Films that contain boron and their minimum direct gap, ionisation energy and electron affinity

Listed here are 9 films that contain boron together with their minimum direct gap, ionisation energy and electron affinity. The calculations used HSE06 as implemented in VASP. The structures used here had earlier been relaxed with PBEsol.

| crystal | crystal structure | film | minimum direct gap (eV) | ionisation energy (eV) | electron affinity (eV) |
|---|---|---|---|---|---|
| BN(11-20) | wurtzite | 7.6 Å | 5.690 | 7.5 | 2.099 |
| Al5B2N7(110) | – | 11 Å, B at the surface | 2.684 | 7.3 | 4.838 |
| CuBS2(110) | I-42d | 7.0 Å | 2.624 | 6.2 | 3.623 |
| BP(110) | zinc blende | 19.2 Å | 2.266 | 5.9 | 4.807 |
| GaBP2(11-20) | P3m1 | 7.0 Å | 1.880 | 5.6 | 3.930 |
| BAs(110) | – | 12 Å, As at the surface | 2.026 | 5.5 | 4.659 |
| AlBP2(11-20) | R3m | 8.8 Å | 1.623 | 5.5 | 4.348 |
| AlGa2BAs4(11-20) | P3m1 | 9.6 Å | 1.663 | 5.4 | 3.855 |
| B7As5N2(110) | – | 12 Å, N at the surface | 0.586 | 5.1 | 4.482 |

Crystals with a larger minimum direct gap mostly have a higher ionisation energy as well. Compare BAs(110) with GaBP2(11-20). BAs(110) has the larger minimum direct gap, 2.026 eV against 1.880 eV, and still its ionisation energy of 5.5 eV is lower than the 5.6 eV of GaBP2(11-20). The 3 crystals that contain arsenic have a mean minimum direct gap of 1.425 eV, the others one of 2.795 eV. BN(11-20) and B7As5N2(110) mark the two ends of the range in minimum direct gap, with 5.690 eV and 0.586 eV.